Crystals of space group Cmmm compared by volume per atom, formation energy and net spin moment per atom

We use VASP to calculate, with PBE, the volume per atom, formation energy and net spin moment per atom of 9 crystals of space group Cmmm. The table collects the results. We obtain the mean atomic mass from the formula alone, not from the calculations.

| crystal | volume per atom (Å³) | formation energy (eV/atom) | net moment per atom (μB) | mean atomic mass (u) |
|---|---|---|---|---|
| HfTiTa2O8 | 11.95 | -2.95 | 0.117 | 59.69 |
| La5Ga11Ni6 | 18.62 | -0.59 | 0.000 | 82.44 |
| YNiGe3 | 18.25 | -0.58 | 0.000 | 73.10 |
| Y11In9Co4 | 23.73 | -0.46 | 0.003 | 93.63 |
| La5In11Ni6 | 22.33 | -0.45 | 0.000 | 104.99 |
| La3Cr2Ga7 | 22.10 | -0.34 | 0.474 | 84.07 |
| LuNiSn4 | 23.16 | -0.29 | 0.000 | 118.08 |
| Fe2CoPt | 12.80 | -0.07 | 1.858 | 91.43 |
| Mn2Hg2N | 18.01 | 0.58 | 0.000 | 105.01 |

- Crystals with a higher formation energy mostly have a higher mean atomic mass as well.
- The tendency fails for La3Cr2Ga7 against Y11In9Co4: the formation energy of La3Cr2Ga7 is higher (-0.34 eV/atom versus -0.46 eV/atom), and still its mean atomic mass is lower (84.07 u versus 93.63 u).
- The formation energy is highest for Mn2Hg2N and lowest for HfTiTa2O8: 0.58 eV/atom against -2.95 eV/atom.

We expect PBE to give slightly larger volumes than measurement, and hence slightly lower densities.